Calculated volume per atom and density of crystals that contain tungsten

The table lists the calculated volume per atom and density of 7 crystals that contain tungsten, obtained with PET-OMat-S in UPET.

| crystal | structure | volume per atom (Å³) | density (g/cm³) |
|---|---|---|---|
| Ta2NbW3 | Amm2 | 17.10 | 16.29 |
| TaW2Mo | C2/c | 16.50 | 16.22 |
| Ta3Ru5W2 | P2/m | 15.64 | 15.03 |
| CrWO6 | P4/n | 14.21 | 4.85 |
| Ta3W3N4 | P4mm | 11.88 | 16.08 |
| Ta3Nb2WC6 | P-62m | 11.46 | 11.89 |
| WN2 | P-6m2 | 9.71 | 12.07 |

A larger volume per atom tends to go with a higher density. CrWO6 departs from this: its volume per atom is larger than that of WN2 (14.21 Å³ against 9.71 Å³), yet its density is lower (4.85 g/cm³ against 12.07 g/cm³). The mean atomic mass, in u, divided by the volume per atom, in Å³, and multiplied by 1.6605 yields the density in g/cm³. The highest density, 16.29 g/cm³, belongs to Ta2NbW3, the lowest, 4.85 g/cm³, to CrWO6.